## Maximum gap near the Fermi level and maximum atomic spin moment of point defects in crystals that contain oxygen

Below are the maximum gap near the Fermi level and maximum atomic spin moment of 6 point defects in crystals that contain oxygen, all calculated in SIESTA 5.4.2 at the PBE level. All structures had been relaxed with PBEsol first.

```
crystal,crystal structure,defect,max. gap near the Fermi level (eV),max. spin moment of an atom (μB)
BaLaAlO4,I4mm,"Ba vacancy, cell of 34 atoms",3.093,0.22
ZrHfTiGeO8,I-4,"Li interstitial, cell of 25 atoms",3.143,0.39
Lu2TaNbO8,P2,"Lu vacancy (site 2 of 2), cell of 23 atoms",2.918,0.56
Li2NbSbO6,R3,"Nb vacancy, cell of 39 atoms",1.854,0.65
Ba2ZrTiO6,P4mm,"N-doped, cell of 40 atoms",1.755,0.72
NaNbO3,R-3,"Nb-on-Na antisite, cell of 40 atoms",2.825,1.15
```

In most pairs of crystals, the one with the larger maximum atomic spin moment has the smaller maximum gap near the Fermi level. The trend fails for the Li interstitial in ZrHfTiGeO8 against the Ba vacancy in BaLaAlO4. With the larger maximum atomic spin moment (0.39 μB against 0.22 μB), the Li interstitial in ZrHfTiGeO8 has the larger maximum gap near the Fermi level (3.143 eV against 3.093 eV). Averaged over the 3 crystals that contain niobium, the maximum atomic spin moment is 0.79 μB, against 0.44 μB for the remainder. The maximum atomic spin moment is largest for the Nb-on-Na antisite in NaNbO3, at 1.15 μB, and smallest for the Ba vacancy in BaLaAlO4, at 0.22 μB.